Each row is one of 13 point defects in crystals that contain zinc. The columns give maximum shift of a host atom, defect formation energy and maximum gap near the Fermi level. Every value was calculated with r2SCAN, using the unnamed code.

| crystal | crystal structure | defect | max. shift of a host atom (Å) | defect formation energy (eV) | max. gap near the Fermi level (eV) |
|---|---|---|---|---|---|
| Mg3ZnO4 | Cmmm | Zn-on-Mg antisite (site 2 of 2), cell of 32 atoms | 0.02 | 2.88 | 3.957 |
| MgZn3Se2S2 | P3m1 | Zn-on-Mg antisite, cell of 32 atoms | 0.08 | 1.36 | 2.065 |
| ZnAlInSe4 | I-4 | Al vacancy, cell of 34 atoms | 0.10 | 5.48 | 1.400 |
| Mg3Zn2S5 | I4/mmm | S vacancy (next to 4 Mg and 2 Zn), cell of 49 atoms | 0.13 | 3.61 | 0.869 |
| ZnSe | R3m | Zn vacancy (site 2 of 4), cell of 31 atoms | 0.14 | 1.96 | 1.867 |
| ZnS | R3m | S-on-Zn antisite (site 5 of 5), cell of 30 atoms | 0.23 | 6.37 | 1.317 |
| Zn3Hg2Se5 | R3m | Zn-on-Hg antisite (site 2 of 2), cell of 30 atoms | 0.26 | -1.33 | 0.401 |
| Zn4SeS3 | P3m1 | S vacancy (site 1 of 3), cell of 31 atoms | 0.58 | 4.31 | 1.555 |
| ZnHg2TeS2 | Imm2 | Te-on-Zn antisite, cell of 30 atoms | 0.58 | 3.21 | 0.304 |
| Zn2SeS | P3m1 | S vacancy (site 1 of 3), cell of 47 atoms | 0.72 | 4.21 | 1.501 |
| MgZnCd2S2O2 | Amm2 | Cd vacancy, cell of 31 atoms | 0.73 | 5.22 | 1.795 |
| ZnCdTe2 | R3m | Te vacancy (next to 3 Cd and 1 Zn), cell of 27 atoms | 0.78 | 2.26 | 1.723 |
| MgZn4Te5 | R3m | Te vacancy (site 4 of 5), cell of 29 atoms | 1.19 | 3.31 | 1.851 |

At the top of the maximum shift of a host atom range is the Te vacancy in MgZn4Te5, with 1.19 Å. At the bottom is the Zn-on-Mg antisite in Mg3ZnO4, with 0.02 Å. Knowing the maximum shift of a host atom of a crystal here says little about its maximum gap near the Fermi level. Split the table by whether the crystals contain tellurium. The 3 that do average 0.85 Å in maximum shift of a host atom. The rest average 0.30 Å.

Each defect is neutral. Its energy counts atoms as exchanged with the pure elements.